The table lists the density and lattice parameter c of 7 crystals of space group P4_12_12 that contain oxygen, calculated with PET-OMat-S in UPET 0.3.1.

| crystal | density (g/cm³) | c (Å) |
|---|---|---|
| CO2 | 3.115 | 5.64 |
| LiAlO2 | 2.551 | 6.30 |
| SiO2 | 2.176 | 7.11 |
| SeO2 | 3.774 | 7.18 |
| NaFeO2 | 3.147 | 7.28 |
| GeO2 | 3.679 | 7.29 |
| TeO2 | 5.607 | 7.64 |

There is a general tendency for the lattice parameter c to be larger in crystals where the density is higher. Compare CO2 and SiO2: the density of CO2 is higher (3.115 g/cm³ against 2.176 g/cm³), while its lattice parameter c of 5.64 Å is smaller than the 7.11 Å of SiO2. The density follows no single direction down the group: CO2 3.115 g/cm³, SiO2 2.176 g/cm³, GeO2 3.679 g/cm³. Close in density (3.115 g/cm³ against 3.147 g/cm³), CO2 and NaFeO2 still differ clearly in lattice parameter c (5.64 Å against 7.28 Å). The highest density in the table belongs to TeO2 (5.607 g/cm³), the lowest to SiO2 (2.176 g/cm³).